Crystals of space group P4/mmm, calculated lattice parameter a and minimum direct gap

The following table gives lattice parameter a and minimum direct gap for 8 crystals of space group P4/mmm. These are calculated values, obtained with CP2K at the PBE+D4 level.

```json
[
  {"crystal": "CaF2", "a (Å)": 3.7429, "minimum direct gap (eV)": 5.60},
  {"crystal": "Na4SrSe2F2", "a (Å)": 4.3773, "minimum direct gap (eV)": 1.37},
  {"crystal": "K2NaBiF6", "a (Å)": 4.5634, "minimum direct gap (eV)": 3.32},
  {"crystal": "K2BrCl", "a (Å)": 4.5765, "minimum direct gap (eV)": 4.68},
  {"crystal": "Na4SrTe2F2", "a (Å)": 4.5841, "minimum direct gap (eV)": 0.73},
  {"crystal": "Rb2NaBiF6", "a (Å)": 4.5980, "minimum direct gap (eV)": 3.27},
  {"crystal": "Rb2CaH2Cl2", "a (Å)": 4.6106, "minimum direct gap (eV)": 3.77},
  {"crystal": "Cs2CaH2Cl2", "a (Å)": 4.8193, "minimum direct gap (eV)": 3.91}
]
```

In this table there is no clear relationship between minimum direct gap and lattice parameter a. CaF2 shows the largest minimum direct gap in the table, at 5.60 eV, whilst Na4SrTe2F2 shows the smallest, at 0.73 eV. Whether each of these crystals can actually be prepared is not shown by such calculations, and some of them are purely hypothetical.